Below are mean nearest-neighbour distance, energy above the bulk and layer spacing for 9 sheets that contain indium. Every value is a calculated result. The calculations used PET-OMAD-S+D3(BJ) and were run in UPET 0.3.1.

| crystal | form | mean nearest-neighbour distance (Å) | energy above the bulk (J/m²) | layer spacing (Å) |
|---|---|---|---|---|
| Zn2In2S5 | 2 layers | 2.360 | 0.96 | 15.021 |
| GaInS2 | 2 layers | 2.418 | 0.48 | 7.647 |
| Al2GaInSe6 | 2 layers | 2.420 | 0.66 | 8.440 |
| InS | 3 layers | 2.508 | 0.48 | 7.782 |
| In2S3 | 3 layers | 2.555 | 0.54 | 8.675 |
| In8Se5S3 | 2 layers | 2.561 | 0.50 | 7.990 |
| In3Se2S | 2 layers | 2.569 | 0.50 | 8.002 |
| InSe | 3 layers | 2.625 | 0.50 | 8.110 |
| In2TeSe | 2 layers | 2.715 | 0.50 | 8.254 |

In this table, the mean nearest-neighbour distance and the energy above the bulk show no clear relation. The mean nearest-neighbour distance is largest for In2TeSe (2.715 Å) and smallest for Zn2In2S5 (2.360 Å).